## Band gaps of crystals of space group I-4m2 from calculation

Using ABINIT with LDA, the band gaps were calculated for 12 crystals of space group I-4m2, and the table below presents them side by side. The structures used here were not relaxed with the same method but had been relaxed beforehand with PBEsol. The column for mean atomic mass stands apart from the rest, because it is determined by the formula rather than obtained from the calculations. Band gaps calculated with LDA are usually smaller than the measured ones.

| crystal | band gap (eV) | mean atomic mass (u) |
|---|---|---|
| Ga2InSbAs2 | 0.0 | 87.64 |
| Al2GaSb3 | 0.6 | 81.49 |
| AlGa2SbAs2 | 0.1 | 73.01 |
| GaIn2AsP2 | 0.2 | 72.71 |
| Ga2BSbAs2 | 0.0 | 70.31 |
| Al2GaAs3 | 1.1 | 58.08 |
| ZrHfO4 | 4.0 | 55.62 |
| Hf2SiGeO8 | 4.8 | 48.81 |
| Al2Ga2InP5 | 1.2 | 46.31 |
| AlGa2P3 | 1.5 | 43.23 |
| Al2GaP3 | 1.5 | 36.10 |
| Al2GaN3 | 3.2 | 27.62 |

If we order the crystals by band gap, we see that those with a larger band gap mostly have a lower mean atomic mass, though not in every case. Compare Al2GaSb3 with Ga2BSbAs2: Al2GaSb3 has the larger band gap, 0.6 eV against 0.0 eV, while its mean atomic mass of 81.49 u is higher than the 70.31 u of Ga2BSbAs2. Hf2SiGeO8 and Al2GaP3 also do not follow the pattern, since Hf2SiGeO8 has the larger band gap of the two, 4.8 eV to 1.5 eV, while its mean atomic mass of 48.81 u is higher than the 36.10 u of Al2GaP3. The 5 crystals that contain arsenic have a mean band gap of 0.3 eV, compared with 2.4 eV for the remaining ones.